Point defects in crystals that contain barium: gap between filled and empty levels, change in volume per atom and distance to the site's neighbours

We calculate the gap between filled and empty levels, change in volume per atom and distance to the site's neighbours of 15 point defects in crystals that contain barium with r2SCAN+D3(BJ)-ATM, using the unnamed plane-wave code, and collect the results below.

<table>
<tr><th>crystal</th><th>crystal structure</th><th>defect</th><th>gap between filled and empty levels (eV)</th><th>change in volume (%)</th><th>mean distance to neighbours (Å)</th></tr>
<tr><td>Ba3SiO5</td><td>I4/mcm</td><td>Ge-doped, cell of 72 atoms</td><td>4.0</td><td>0.48</td><td>1.754</td></tr>
<tr><td>Ba2LaTaO6</td><td>R-3</td><td>N-doped, cell of 30 atoms</td><td>1.1</td><td>0.60</td><td>2.071</td></tr>
<tr><td>BaSrZr2O6</td><td>I-42m</td><td>Hf-doped, cell of 40 atoms</td><td>4.1</td><td>-0.21</td><td>2.085</td></tr>
<tr><td>Ba2ZrSnO6</td><td>Fm-3m</td><td>Sb-doped, cell of 40 atoms</td><td>0.0</td><td>1.07</td><td>2.108</td></tr>
<tr><td>Ba2In2O5</td><td>Ima2</td><td>Ga-doped, cell of 36 atoms</td><td>1.5</td><td>-1.92</td><td>2.130</td></tr>
<tr><td>Ba2LaSbO6</td><td>R-3</td><td>P-doped, cell of 40 atoms</td><td>0.8</td><td>3.26</td><td>2.362</td></tr>
<tr><td>Ba2LaRuO6</td><td>P-1</td><td>Se-doped, cell of 40 atoms</td><td>0.9</td><td>3.60</td><td>2.394</td></tr>
<tr><td>BaZrO3</td><td>cubic perovskite</td><td>P-doped, cell of 40 atoms</td><td>0.7</td><td>2.96</td><td>2.435</td></tr>
<tr><td>Ba3MoO6</td><td>C2/m</td><td>P-doped, cell of 30 atoms</td><td>1.1</td><td>4.34</td><td>2.598</td></tr>
<tr><td>Ba2MgP2</td><td>Ibam</td><td>S-doped, cell of 30 atoms</td><td>0.0</td><td>-0.80</td><td>2.608</td></tr>
<tr><td>BaO</td><td>NiAs type</td><td>2.78% Br</td><td>0.0</td><td>1.96</td><td>3.049</td></tr>
<tr><td>Ba3BPO3</td><td>P6_3/mmc</td><td>Ge-doped, cell of 48 atoms</td><td>0.0</td><td>0.43</td><td>3.474</td></tr>
<tr><td>Ba3SnO</td><td>Pm-3m</td><td>Ge-doped, cell of 35 atoms</td><td>0.0</td><td>-0.73</td><td>3.809</td></tr>
<tr><td>Ba3In2SeO5</td><td>P4/mmm</td><td>P-doped, cell of 44 atoms</td><td>0.0</td><td>0.16</td><td>3.857</td></tr>
<tr><td>BaIF</td><td>P4/nmm</td><td>Te-doped, cell of 24 atoms</td><td>0.6</td><td>0.53</td><td>3.978</td></tr>
</table>

A larger gap between filled and empty levels usually goes with a smaller distance to the site's neighbours in this set. One exception is P-doped Ba3MoO6 compared with Sb-doped Ba2ZrSnO6. Its gap between filled and empty levels is larger (1.1 eV against 0.0 eV), while its distance to the site's neighbours is larger (2.598 Å against 2.108 Å).